# Crystals that contain yttrium: density, band gap and volume per atom

Each row is one of 6 crystals that contain yttrium. The columns give density, band gap and volume per atom. Every value was calculated with RPBE, using VASP.

| crystal | structure | density (g/cm³) | band gap (eV) | volume per atom (Å³) |
|---|---|---|---|---|
| LuYIr6BC3 | P-6m2 | 15.1 | 0.000 | 13.424 |
| YAl3 | P6_3/mmc | 3.5 | 0.000 | 20.191 |
| Y2CN | R-3m | 5.3 | 0.000 | 15.941 |
| YScN2 | P4/mmm | 5.0 | 0.154 | 13.525 |
| LaYAl2O6 | P4/mmm | 5.8 | 3.172 | 10.899 |
| YAlO3 | P6_3/mmc | 4.4 | 3.562 | 12.267 |

The volume per atom and the band gap tend to move in opposite directions. Crystals with a larger volume per atom mostly have a smaller band gap. YScN2 goes against this trend. Its volume per atom is larger than that of LuYIr6BC3, 13.525 Å³ against 13.424 Å³. Yet its band gap is larger, 0.154 eV against 0.000 eV. For volume per atom, YAl3 leads with 20.191 Å³. LaYAl2O6 comes last with 10.899 Å³. With RPBE, calculated band gaps tend to fall below measured values.